# Data brief: density and mean nearest-neighbour distance of crystals that contain indium

The table lists the density and mean nearest-neighbour distance of 10 crystals that contain indium, calculated with MACE-MPA-0 in MACE 0.3.16. The mean atomic mass column followed directly from each formula and was not calculated.

\begin{tabular}{lrrr}
\hline
crystal & density (g/cm³) & mean nearest-neighbour distance (Å) & mean atomic mass (u) \\
\hline
In4SbAs2P (I-4) & 5.22 & 2.6538 & 95.23 \\
Al3In2Sb4As (Imm2) & 4.70 & 2.6735 & 87.25 \\
CaAl8InCo2 (Cmmm) & 3.71 & 2.5346 & 40.72 \\
InMo4S8 (F-43m) & 5.09 & 2.3906 & 58.08 \\
GaInP2 (P4/mmm) & 5.35 & 2.6726 & 61.62 \\
Ga4InAs2P3 (R3m) & 4.57 & 2.4174 & 63.65 \\
Al2InSb3 (I-4m2) & 4.65 & 2.7180 & 89.01 \\
In5BiSb4 (Imm2) & 5.74 & 2.8687 & 127.01 \\
YAlInN3 (P2\_1) & 5.18 & 2.0142 & 45.45 \\
InNi3 (P6\_3/mmc) & 9.26 & 2.5488 & 72.72 \\
\hline
\end{tabular}

Crystals with a larger mean nearest-neighbour distance mostly had a higher mean atomic mass as well. Against this, Al3In2Sb4As had a larger mean nearest-neighbour distance than In4SbAs2P (2.6735 Å and 2.6538 Å), while its mean atomic mass was lower (87.25 u and 95.23 u). A further departure was recorded for CaAl8InCo2 relative to InMo4S8. Its mean nearest-neighbour distance was larger (2.5346 Å against 2.3906 Å), and its mean atomic mass was nevertheless lower (40.72 u against 58.08 u).